The band gap and ionisation energy of films with (110) faces

Here we collect 6 films with (110) faces and list their band gap and ionisation energy. All values were calculated with PBE, using ABINIT.

<table>
<tr><th>crystal</th><th>crystal structure</th><th>film</th><th>band gap (eV)</th><th>ionisation energy (eV)</th></tr>
<tr><td>TiSnS4(110)</td><td>Imma</td><td>7.6 Å</td><td>0.604</td><td>6.202</td></tr>
<tr><td>K4Na2Te3(110)</td><td>–</td><td>8 Å, K at the surface</td><td>1.775</td><td>3.546</td></tr>
<tr><td>SiC(110)</td><td>zinc blende</td><td>12.4 Å, H-capped</td><td>1.825</td><td>5.070</td></tr>
<tr><td>SnS(110)</td><td>Pnma</td><td>5.7 Å</td><td>0.973</td><td>5.295</td></tr>
<tr><td>ZrSiO4(110)</td><td>F-43m</td><td>11.7 Å</td><td>0.981</td><td>5.531</td></tr>
<tr><td>AlB2P3(110)</td><td>Cmc2_1</td><td>10.3 Å</td><td>1.044</td><td>5.149</td></tr>
</table>

As a rule, the crystals with a higher ionisation energy have a smaller band gap, though the rule is not strict. The tendency does not hold everywhere. Take SiC(110) and K4Na2Te3(110): SiC(110) has the higher ionisation energy, 5.070 eV against 3.546 eV, but its band gap of 1.825 eV is larger than the 1.775 eV of K4Na2Te3(110).